**Minimum direct gaps in crystals of space group P3**

The table lists the minimum direct gaps of 14 crystals of space group P3, calculated with r2SCAN in GPAW 26.7.0. The mean atomic masses were not computed but derived from the formulas.

```
crystal        minimum direct gap (eV)  mean atomic mass (u)
Si3CO8                            6.48                 18.69
Si3GeO8                           5.58                 23.74
ZrSi3O8                           5.69                 25.29
ZrSi2GeO8                         5.35                 29.00
HfSi2CO8                          5.45                 31.22
Ba2SrSi6N2O12                     5.60                 32.64
HfTiSi2O8                         4.78                 34.21
Ti2GeSnO8                         4.33                 34.59
Si2GePbO8                         2.54                 38.67
HfSi2PbO8                         2.39                 47.49
Na2SnBiAsS6                       1.67                 58.27
Mg6Te4SeS                         2.65                 63.94
Zn6Te4SeS                         1.27                 84.48
Tl2SnBiAsS6                       1.40                 91.25
```

Si3CO8 has the largest minimum direct gap in the table (6.48 eV), and Zn6Te4SeS has the smallest minimum direct gap (1.27 eV). For most crystals, the larger the minimum direct gap, the lower the mean atomic mass. Ba2SrSi6N2O12 and ZrSi2GeO8 go against this. Ba2SrSi6N2O12 has the larger minimum direct gap (5.60 eV against 5.35 eV), yet its mean atomic mass, 32.64 u, is higher than that of ZrSi2GeO8, 29.00 u. Crystals that contain sulfur, 4 in number, average 1.75 eV in minimum direct gap, compared with 4.82 eV for the rest.